The table lists the minimum optical phonon frequency, maximum zone-centre phonon frequency without LO shift and volume per atom of 8 crystals of two elements, calculated with PET-OMat-S in UPET.

```
crystal              min. optical phonon at Γ (cm⁻¹)  max. phonon at Γ, no LO shift (cm⁻¹)  volume per atom (Å³)
Ca2C (antifluorite)                           227.46                                277.06                 20.50
RuSe2 (Pnnm)                                  125.56                                275.64                 18.72
Ni3Cu4 (C2/m)                                 119.86                                275.64                 11.26
Ni5Se8 (C2/m)                                  84.90                                249.48                 17.58
Mn2Ni (I4/mmm)                                143.20                                247.17                 11.32
NiW (P4/mmm)                                  165.37                                217.59                 13.37
Zr2Fe (I4/mcm)                                 82.93                                216.72                 18.74
LuPd3 (Cu3Au type)                            106.61                                167.90                 16.93
```

We find no clear link between the volume per atom and the maximum zone-centre phonon frequency without LO shift in this set. The volume per atom ranges from 11.26 Å³ for Ni3Cu4 to 20.50 Å³ for Ca2C. For the 4 crystals that contain nickel, the mean volume per atom comes to 13.38 Å³. The remaining crystals average 18.72 Å³. The volume per atom hardly separates RuSe2 (18.72 Å³) from Zr2Fe (18.74 Å³), while the maximum zone-centre phonon frequency without LO shift does: 275.64 cm⁻¹ against 216.72 cm⁻¹.